The table collects PET-OMat-S results from UPET for the lattice parameter a and density of 9 crystals of space group Pca2_1.

```
crystal	a (Å)	density (g/cm³)
ZnSnN2	5.90	6.2
NiAsP	5.62	6.1
CoAsS	5.58	6.3
HfO2	5.26	10.4
MgZnSe2	7.18	4.1
ZrSe2	6.72	5.8
MnPBr	5.75	5.5
ZrS2	6.42	4.2
NiBiP	6.13	8.9
```

The density and the lattice parameter a run in opposite directions, with a higher density generally going with a smaller lattice parameter a. Compared with NiAsP, NiBiP has a higher density (8.9 g/cm³ against 6.1 g/cm³) but a larger lattice parameter a (6.13 Å against 5.62 Å), contrary to the trend. Of all crystals listed, MgZnSe2 shows the largest lattice parameter a, at 7.18 Å, while HfO2 shows the smallest, at 5.26 Å.